# Point defects in crystals that contain sulfur: calculated outward shift of the neighbours and defect formation energy

Listed below are 12 point defects in crystals that contain sulfur, each with its outward shift of the neighbours and defect formation energy as calculated with PBE+D3(BJ) in VASP 6.6.1.

| crystal | crystal structure | defect | mean outward shift of neighbours (Å) | defect formation energy (eV) |
|---|---|---|---|---|
| CeZrS2O2 | R3m | Ce vacancy, cell of 23 atoms | 0.14 | 6.711 |
| Mo2Se3S | P3m1 | S-on-Mo antisite (next to 3 S and 3 Se), cell of 24 atoms | 0.08 | 5.583 |
| ZrSnSeS3 | P3m1 | S vacancy (site 2 of 3), cell of 23 atoms | 0.07 | 3.883 |
| TiS2 | P-3m1 | Ti vacancy, cell of 26 atoms | 0.04 | 7.305 |
| WS2 | P6_3/mmc | W vacancy, +2.4% biaxial strain in the (0001) plane, cell of 23 atoms | 0.03 | 6.306 |
| NbW3S8 | Pmm2 | Nb-on-W antisite (site 3 of 3), cell of 24 atoms | 0.03 | -0.634 |
| WSeS | P-6m2 | W vacancy (next to 6 S), cell of 23 atoms | 0.02 | 6.300 |
| NbVS4 | P-6m2 | Nb vacancy, cell of 23 atoms | -0.01 | 5.766 |
| Pt2Se3S | Pm | Se vacancy (site 3 of 3), cell of 23 atoms | -0.01 | 2.040 |
| TiSn3S8 | Pm | S-on-Sn antisite (site 3 of 3), cell of 24 atoms | -0.06 | 2.039 |
| HfSeS | P2/m | Hf vacancy (next to 2 S and 4 Se), cell of 23 atoms | -0.06 | 7.760 |
| TaWSe3S | P3m1 | Se vacancy (site 1 of 3), cell of 23 atoms | -0.10 | 2.739 |

Of the crystals listed, the Hf vacancy in HfSeS has the highest defect formation energy, 7.760 eV, and the Nb-on-W antisite in NbW3S8 the lowest, -0.634 eV. Across these crystals, the defect formation energy does not follow the outward shift of the neighbours in any evident way. The energies listed are for neutral defects, with atoms exchanged with the pure elements.